### On the Young's modulus, bulk modulus, minimum optical phonon frequency and maximum zone-centre phonon frequency without LO shift of crystals of space group Cmmm

Calculations with MACE-MPA-0 in MACE 0.3.16 provide the Young's modulus, bulk modulus, minimum optical phonon frequency and maximum zone-centre phonon frequency without LO shift of the 7 crystals of space group Cmmm gathered in the table below.

```
crystal    Young's modulus (GPa)  bulk modulus (GPa)  min. optical phonon at Γ (cm⁻¹)  max. phonon at Γ, no LO shift (cm⁻¹)
TaBiSe2O2                  53.60               88.47                              -49                                 547.4
TiAl8Ir3                  153.30              134.28                               47                                 398.6
W2SeO9                    228.34              138.62                             -264                                 884.1
Mn2Ni5Pt                  256.87              191.66                              128                                 259.5
MnFeNi6                   256.06              199.57                              142                                 268.5
Co5Ir                     298.49              212.35                              123                                 222.4
TaCr                      244.95              239.81                              173                                 221.1
```

The Young's moduli range from 53.60 GPa for TaBiSe2O2 up to 298.49 GPa for Co5Ir. The Young's modulus broadly follows the bulk modulus, so that crystals whose bulk modulus is higher tend to have a Young's modulus that is higher too. The tendency does not hold everywhere. Compared with Mn2Ni5Pt, TaCr has the higher bulk modulus (239.81 GPa against 191.66 GPa) but a Young's modulus that is lower, 244.95 GPa against 256.87 GPa.

Negative values in the phonon table are to be read as imaginary frequencies, which signal that the structure in this form does not correspond to a stable arrangement.